**Crystals of two elements: Fermi velocity and density of states near the Fermi level**

Using FLEUR with PW91, the Fermi velocity and density of states near the Fermi level were calculated for 16 crystals of two elements, and the results are collected in the table below. The crystal structures used here had been relaxed beforehand with a different method, PBEsol.

| crystal | structure | mean Fermi velocity (×10⁵ m/s) | DOS within 0.2 eV of the Fermi level (states/eV per atom) |
|---|---|---|---|
| Ni3Pt | Cu3Au type | 2.6 | 1.61 |
| TiCo3 | Cu3Au type | 2.3 | 1.31 |
| FeCo | Cmme | 2.8 | 1.08 |
| MnNi | CsCl type | 3.5 | 0.77 |
| CoAg3 | Cmmm | 4.4 | 0.73 |
| FeO | rock salt | 3.1 | 0.65 |
| RhTe | NiAs type | 5.1 | 0.61 |
| Hf2Pd | I4/mmm | 4.7 | 0.61 |
| YAu | CsCl type | 6.1 | 0.60 |
| NiHg | CsCl type | 5.6 | 0.60 |
| InAs | rock salt | 8.3 | 0.57 |
| InSn | C2/m | 13.1 | 0.47 |
| AlAs | rock salt | 7.5 | 0.39 |
| LiZn | Fd-3m | 10.1 | 0.30 |
| Pt3Sn | Cu3Au type | 3.2 | 0.29 |
| ZrC | rock salt | 5.6 | 0.15 |

The Fermi velocity ranges from 2.3 ×10⁵ m/s for TiCo3 up to 13.1 ×10⁵ m/s for InSn. As a rough trend, the density of states near the Fermi level is lower for crystals whose Fermi velocity is higher. An exception is YAu: its Fermi velocity is higher than that of Pt3Sn (6.1 ×10⁵ m/s against 3.2 ×10⁵ m/s), yet its density of states near the Fermi level is higher (0.60 states/eV per atom against 0.29 states/eV per atom). A mean Fermi velocity of 3.2 ×10⁵ m/s is found for the 3 crystals that contain cobalt, while the other crystals have a mean of 6.0 ×10⁵ m/s.